Using VASP with r2SCAN+rVV10, the band gaps were calculated for 13 crystals of space group Cm that contain nitrogen, and the results are collected below. All calculations start from geometries previously relaxed with PBE. The mean atomic mass is not a calculated result but follows directly from the chemical formula.

| crystal | band gap (eV) | mean atomic mass (u) |
|---|---|---|
| WMoN2 | 0.00 | 77.0 |
| YScAl8In2N12 | 2.92 | 31.1 |
| AlBN2 | 2.73 | 16.5 |
| ScAlInN3 | 2.13 | 38.1 |
| AlGaInN3 | 1.53 | 42.3 |
| TaWCN | 0.00 | 97.7 |
| AlWN2 | 0.00 | 59.7 |
| Sc2AlGaN4 | 1.43 | 30.3 |
| Al3Ga2InN6 | 2.38 | 34.9 |
| Nb5VN3 | 0.00 | 61.9 |
| AlW3Mo2N6 | 0.00 | 71.2 |
| ScInN2 | 1.78 | 46.9 |
| HfWN | 0.00 | 125.4 |

The table shows mean atomic mass and band gap moving in opposite directions: where the mean atomic mass is higher, the band gap is mostly smaller. The tendency does not hold for ScAlInN3 and Sc2AlGaN4. Although ScAlInN3 has a higher mean atomic mass (38.1 u, against 30.3 u for Sc2AlGaN4), its band gap of 2.13 eV is larger than the 1.43 eV of Sc2AlGaN4. Separating the table into the 5 crystals that contain tungsten and the rest gives mean values of band gap of 0.00 eV and 1.86 eV, respectively. Calculations of this kind do not establish whether all of these crystals can be made, and some of them exist only on paper.